## Poisson's ratio and Young's modulus of crystals that contain cadmium

Below are the Poisson's ratio and Young's modulus of 15 crystals that contain cadmium. The values are results of PBE calculations carried out with VASP 6.6.1.

<table>
<tr><th>crystal</th><th>structure</th><th>Poisson's ratio</th><th>Young's modulus (GPa)</th></tr>
<tr><td>Li4Zn3CdAs4</td><td>P-43m</td><td>0.215</td><td>89</td></tr>
<tr><td>Be2Cd2Te3Se</td><td>R3m</td><td>0.293</td><td>57</td></tr>
<tr><td>BaCd2Sb2</td><td>P-3m1</td><td>0.300</td><td>43</td></tr>
<tr><td>CsCdI2Cl</td><td>Pmmm</td><td>0.302</td><td>22</td></tr>
<tr><td>KCdCl3</td><td>cubic perovskite</td><td>0.322</td><td>33</td></tr>
<tr><td>CdPb2Te3</td><td>P-3m1</td><td>0.327</td><td>43</td></tr>
<tr><td>Zn2Cd2SeS3</td><td>P3m1</td><td>0.331</td><td>58</td></tr>
<tr><td>MgCdTe2</td><td>R3m</td><td>0.335</td><td>34</td></tr>
<tr><td>ZnCd3O4</td><td>Pm-3m</td><td>0.342</td><td>126</td></tr>
<tr><td>LiMgCdPd</td><td>F-43m</td><td>0.343</td><td>63</td></tr>
<tr><td>In2CdO4</td><td>spinel</td><td>0.343</td><td>119</td></tr>
<tr><td>Cd2TeS</td><td>P-4m2</td><td>0.348</td><td>39</td></tr>
<tr><td>MnCd</td><td>CsCl type</td><td>0.357</td><td>61</td></tr>
<tr><td>Cd2Hg2SeS3</td><td>P3m1</td><td>0.358</td><td>42</td></tr>
<tr><td>ZrHfCd2O6</td><td>R3</td><td>0.367</td><td>108</td></tr>
</table>

The Poisson's ratio is highest for ZrHfCd2O6 (0.367) and lowest for Li4Zn3CdAs4 (0.215). The values show no clear connection between Young's modulus and Poisson's ratio.